I used Quantum ESPRESSO with PBE to calculate the work function, maximum atomic spin moment, density of states near the Fermi level and mean nearest-neighbour distance for 6 films with (110) faces that contain nickel. The table gives the values I obtained.

| crystal | crystal structure | film | work function (eV) | max. spin moment of an atom (μB) | DOS within 0.2 eV of the Fermi level (states/eV per atom) | mean nearest-neighbour distance (Å) |
|---|---|---|---|---|---|---|
| Co3Ni2Si5(110) | – | 10 Å, Ni at the surface | 4.749 | 0.6 | 0.668 | 2.385 |
| NiCu(110) | CsCl type | 4.0 Å | 4.917 | 0.5 | 1.559 | 2.449 |
| MnNi(110) | CsCl type | 10.3 Å | 4.579 | 3.6 | 0.596 | 2.483 |
| CoNiCuIr(110) | Pmm2 | 8.5 Å | 5.128 | 1.9 | 1.203 | 2.519 |
| Fe2NiPt(110) | Pmmm | 6.4 Å | 4.938 | 3.0 | 0.889 | 2.523 |
| Ni2CuIr(110) | Pmmm | 4.2 Å | 5.111 | 0.7 | 1.399 | 2.527 |

There is a rough trend in the table. The crystals with a larger mean nearest-neighbour distance usually also have a larger work function. An example that breaks the pattern is MnNi(110) compared with Co3Ni2Si5(110). Its mean nearest-neighbour distance (2.483 Å) is larger than that of Co3Ni2Si5(110) (2.385 Å), and still its work function (4.579 eV) is smaller than the 4.749 eV of Co3Ni2Si5(110). At the top of the range for work function is CoNiCuIr(110) with 5.128 eV, and at the bottom is MnNi(110) with 4.579 eV.